### Density of states near the Fermi level and work function of films that contain tantalum

The table lists density of states near the Fermi level and work function for 8 films that contain tantalum, calculated with r2SCAN+rVV10 in VASP. The crystal structures were relaxed beforehand with r2SCAN.

| crystal | crystal structure | film | DOS within 0.2 eV of the Fermi level (states/eV per atom) | work function (eV) |
|---|---|---|---|---|
| ZrTa2C3(001) | I4/mmm | 13.5 Å | 0.3 | 3.7 |
| TaC(110) | zinc blende | 13.6 Å | 0.3 | 4.2 |
| TiTaSi4(110) | F222 | 8.3 Å | 0.5 | 4.3 |
| TaN(11-20) | WC type | 4.4 Å | 1.0 | 4.4 |
| TiTaRu2(110) | P4/mmm | 4.3 Å | 0.8 | 4.5 |
| Ta2W2Mo(010) | Cm | 4.5 Å | 1.2 | 4.7 |
| TaAg(001) | P4/nmm | 18.1 Å | 0.9 | 4.8 |
| TaW(010) | Cmme | 11.5 Å | 0.8 | 5.0 |

Work function ranges from 3.7 eV for ZrTa2C3(001) to 5.0 eV for TaW(010). A larger work function is mostly found in crystals whose density of states near the Fermi level is higher. TaN(11-20) does not fit this trend. Its density of states near the Fermi level is higher than that of TaW(010) (1.0 states/eV per atom against 0.8 states/eV per atom), yet its work function is smaller (4.4 eV against 5.0 eV).